This covers 13 tin vacancies. The defect formation energy, outward shift of the neighbours and maximum shift of a host atom in the table were all obtained from MACE-MPA-0 calculations in MACE.

```
crystal      crystal structure                                                defect  defect formation energy (eV)  mean outward shift of neighbours (Å)  max. shift of a host atom (Å)
Ta3Sn                    Pm-3n                          Sn vacancy, cell of 31 atoms                          3.47                                 -0.05                           0.05
Si3GeSn4O16               Imm2            Sn vacancy (site 3 of 4), cell of 23 atoms                         10.60                                  0.05                           0.11
Si2SnO6                     C2                          Sn vacancy, cell of 35 atoms                         11.49                                 -0.13                           0.19
Si5SnC6                   P3m1                          Sn vacancy, cell of 47 atoms                          2.40                                 -0.13                           0.21
SnO2                      Pbcn                          Sn vacancy, cell of 47 atoms                          5.18                                  0.10                           0.24
Ge6SnC                    P3m1                          Sn vacancy, cell of 31 atoms                          3.35                                  0.34                           0.34
MgCdSn2O6                   R3            Sn vacancy (site 2 of 2), cell of 39 atoms                         10.18                                  0.23                           0.35
Cd2SnO4                   Pbam                          Sn vacancy, cell of 27 atoms                         10.35                                  0.28                           0.36
SnGeSiC                   P3m1            Sn vacancy (site 1 of 3), cell of 35 atoms                          3.50                                  0.45                           0.46
Si4Ge3Sn3                  R3m  Sn vacancy (next to 3 Ge and 1 Si), cell of 29 atoms                          1.30                                 -0.49                           0.57
Li4Au2SiSn                 R3m                          Sn vacancy, cell of 31 atoms                          1.13                                 -0.11                           0.71
SnTe2                    Fd-3m                          Sn vacancy, cell of 23 atoms                          1.62                                 -0.42                           1.30
Si5Ge3Sn6                   Cm            Sn vacancy (site 6 of 6), cell of 27 atoms                          0.50                                 -0.67                           2.51
```

The largest maximum shift of a host atom here belongs to the Sn vacancy in Si5Ge3Sn6, at 2.51 Å. The smallest maximum shift of a host atom belongs to the Sn vacancy in Ta3Sn, at 0.05 Å. There is a general tendency for the maximum shift of a host atom to be smaller where the defect formation energy is higher, with some exceptions. A case that breaks the pattern is the Sn vacancy in Cd2SnO4. Its defect formation energy is higher than that of the Sn vacancy in Ta3Sn (10.35 eV vs. 3.47 eV), and still its maximum shift of a host atom is larger, 0.36 Å against 0.05 Å for the Sn vacancy in Ta3Sn.